We calculate the minimum direct gaps of 14 crystals that contain nitrogen with G0W0@PBE, using VASP, and collect the values in the table below. For the structures, we rely on a prior relaxation with rVV10. The mean atomic mass in the table is not a result of the calculations but follows from the formula.

```
crystal     structure  minimum direct gap (eV)  mean atomic mass (u)
BN          rock salt                      6.7                    12
BN               Fmm2                      6.2                    12
BN                R3m                      6.4                    12
BN           wurtzite                     10.1                    12
BN              P-6m2                      6.2                    12
BN           P6_3/mmc                      5.2                    12
AlB2PN2            Cm                      2.6                    18
AlN          wurtzite                      5.5                    20
AlN       zinc blende                      5.5                    20
AlN          P6_3/mmc                      3.9                    20
GaB2PN2            Cm                      2.6                    25
AlB2AsN2           Cm                      2.4                    25
GaN       zinc blende                      2.4                    42
GaN          P6_3/mmc                      2.7                    42
```

Crystals with a higher mean atomic mass tend to have a smaller minimum direct gap, though the relation is not strict. An exception is AlN (wurtzite): its mean atomic mass of 20 u is higher than that of AlB2PN2 (18 u), while its minimum direct gap of 5.5 eV is larger than that of AlB2PN2 (2.6 eV). The series BN (P6_3/mmc) 5.2 eV, AlN (P6_3/mmc) 3.9 eV, GaN (P6_3/mmc) 2.7 eV replaces one element by the next one down its group, and the minimum direct gap decreases at every step. Averaged over the 3 crystals that contain gallium, the minimum direct gap is 2.6 eV, compared with 5.5 eV for the rest.